Here, 10 crystals of space group Fm-3m are listed with their density, Debye temperature and elastic constant C12. Each value was computed with PET-OMAD-S in UPET 0.3.1.

| crystal | density (g/cm³) | elastic Debye temperature (K) | C12 (GPa) |
|---|---|---|---|
| Na6CdI8 | 4.0 | 152.91 | 4 |
| Cs2InAgBr6 | 4.9 | 150.32 | 18 |
| K2NaInF6 | 3.4 | 328.39 | 19 |
| Rb2NaRhF6 | 4.5 | 302.12 | 22 |
| Cs2NaYF6 | 4.5 | 260.13 | 23 |
| Rb2NbBiO6 | 6.7 | 507.32 | 57 |
| Ba2YBiO6 | 7.1 | 413.23 | 60 |
| LiW2O6 | 6.9 | 581.07 | 62 |
| Rb2TaNbO6 | 6.9 | 578.59 | 89 |
| K2TaVO6 | 5.8 | 663.43 | 92 |

When the density is higher, the elastic constant C12 is usually higher too. Comparing Ba2YBiO6 and K2TaVO6 shows an exception. The density is higher for Ba2YBiO6 (7.1 g/cm³) than for K2TaVO6 (5.8 g/cm³). The elastic constant C12, however, is lower for Ba2YBiO6 (60 GPa) than for K2TaVO6 (92 GPa).

I split the table into two groups. The 5 crystals that contain oxygen have a mean density of 6.7 g/cm³. For the rest, the mean is 4.3 g/cm³. The density ranges from 3.4 g/cm³ for K2NaInF6 to 7.1 g/cm³ for Ba2YBiO6.